### Table of degree of spin polarisation near the Fermi level, formation energy, density of states near the Fermi level and net spin moment per atom for crystals of three elements

The following 17 crystals of three elements were calculated with PBEsol, using the unnamed plane-wave code. For each crystal the table shows the degree of spin polarisation near the Fermi level, formation energy, density of states near the Fermi level and net spin moment per atom.

| crystal | structure | degree of spin polarisation (%) | formation energy (eV/atom) | DOS within 0.2 eV of the Fermi level (states/eV per atom) | net moment per atom (μB) |
|---|---|---|---|---|---|
| LuVCd | I4mm | 22.9 | 0.25 | 1.004 | 1.119 |
| Fe3Ag3Sb2 | P4mm | 13.5 | 0.15 | 0.502 | 0.865 |
| Co2Ni2Ru | R-3m | 43.1 | 0.13 | 1.426 | 0.786 |
| MnCo4Ni3 | P-4m2 | 28.5 | 0.02 | 1.187 | 1.351 |
| MnFe5Co4 | P4/mmm | 20.9 | 0.01 | 0.936 | 2.077 |
| Mn2Ni3Cu3 | P4mm | 25.5 | 0.00 | 0.341 | 1.127 |
| MnFe2Ni5 | C222 | 34.9 | -0.01 | 0.953 | 1.423 |
| Ni4Pd3Si | Pm | 32.9 | -0.19 | 1.270 | 0.130 |
| Al5CoNi | R3m | 9.3 | -0.20 | 0.455 | 0.074 |
| MnCoGe | P6_3/mmc | 11.6 | -0.22 | 0.796 | 0.944 |
| MnNiGe | P6_3/mmc | 10.8 | -0.26 | 0.659 | 0.869 |
| TiFeTe4 | P2/m | 41.2 | -0.36 | 0.751 | 0.154 |
| Al2FeNi5 | I4/mmm | 69.7 | -0.37 | 0.844 | 0.476 |
| V3C2F | P-4m2 | 15.3 | -0.58 | 0.875 | 0.247 |
| Rb2OsBr6 | Fm-3m | 98.2 | -1.05 | 0.551 | 0.222 |
| Hf2TiS6 | Immm | 45.5 | -1.18 | 0.442 | 0.031 |
| Ti3CN | R3m | 0.3 | -1.24 | 0.706 | 0.048 |

Crystals with a larger net spin moment per atom mostly have a higher formation energy as well, though this is a tendency and not a strict rule. MnFe2Ni5 and Fe3Ag3Sb2 go against this trend. MnFe2Ni5 has the larger net spin moment per atom of the two (1.423 μB against 0.865 μB), yet its formation energy (-0.01 eV/atom) is lower than that of Fe3Ag3Sb2 (0.15 eV/atom). Of the crystals in the table, 6 contain manganese. Their mean net spin moment per atom is 1.298 μB, while the others average 0.377 μB. Looking at the net spin moment per atom column, the largest value is 2.077 μB for MnFe5Co4 and the smallest is 0.031 μB for Hf2TiS6.